### Calculated formation energy, volume per atom and density across crystals that contain oxygen

The values of formation energy, volume per atom and density in the table come from SevenNet-0 calculations in SevenNet 0.13.0 on 8 crystals that contain oxygen. We derive the mean atomic mass from the formula, not from the calculations.

| crystal | structure | formation energy (eV/atom) | mean atomic mass (u) | volume per atom (Å³) | density (g/cm³) |
|---|---|---|---|---|---|
| Li8HfO6 | R-3 | -2.253 | 22.00 | 9.1 | 4.0 |
| KNaTiO3 | C2/c | -2.494 | 26.33 | 14.9 | 2.9 |
| ZrGe3O8 | Immm | -2.003 | 36.43 | 10.7 | 5.7 |
| Li2Cu4BiAsO8 | P4mm | -1.083 | 42.50 | 12.4 | 5.7 |
| Sr2Zr2S3O3 | Pmmm | -2.332 | 50.19 | 19.9 | 4.2 |
| LaScAlBiO6 | I-4 | -2.809 | 51.58 | 12.2 | 7.0 |
| LuYO3 | I4/mcm | -3.298 | 62.37 | 13.9 | 7.5 |
| BaSnPbO4 | Cmc2_1 | -1.849 | 75.32 | 16.8 | 7.4 |

The mean atomic mass does not follow the formation energy in any clear way here. At -1.083 eV/atom, the formation energy of Li2Cu4BiAsO8 exceeds that of every other crystal here, and at -3.298 eV/atom, the formation energy of LuYO3 falls below all the rest.